I ran PBE calculations in CP2K 2026.2 for 16 crystals of space group P6_3/mmc and collected their minimum direct gaps in the table below. All structures used here had already been relaxed with PBEsol. Unlike the calculated columns, the mean atomic mass needs nothing beyond the formula.

```
crystal	minimum direct gap (eV)	mean atomic mass (u)
KZnAs	0.446	59.80
AlN	3.453	20.49
CO2	3.975	14.67
YAgO2	2.951	57.19
SiO2	5.336	20.03
ScInO3	2.392	41.55
TiO2	3.330	26.62
ZnS	1.647	48.72
LaScO3	3.364	46.37
CsHgBr3	1.665	114.64
WN2	1.787	70.62
NaS	1.222	27.52
Na3Sb	0.499	47.68
ScInSe3	0.183	79.34
GaInO3	1.796	46.51
Ba3Nb2PbO9	2.849	63.27
```

I find the largest minimum direct gap for SiO2, 5.336 eV, and the smallest minimum direct gap for ScInSe3, 0.183 eV. Sorting the table by minimum direct gap puts most crystals in roughly the reverse order by mean atomic mass, so a larger minimum direct gap usually means a lower mean atomic mass. I find that YAgO2 and NaS break the tendency. YAgO2 has the larger minimum direct gap (2.951 eV to 1.222 eV), while its mean atomic mass, 57.19 u, is higher than that of NaS, 27.52 u. A further counterexample is CsHgBr3 compared with KZnAs. The minimum direct gap of CsHgBr3 is larger (1.665 eV vs. 0.446 eV), while its mean atomic mass of 114.64 u is higher than the 59.80 u I computed for KZnAs. With values of 1.647 eV and 1.665 eV, ZnS and CsHgBr3 are almost equal in minimum direct gap, yet their mean atomic mass differs clearly: 48.72 u against 114.64 u. The 8 crystals that contain oxygen have a mean minimum direct gap of 3.249 eV. For the others the mean is 1.363 eV.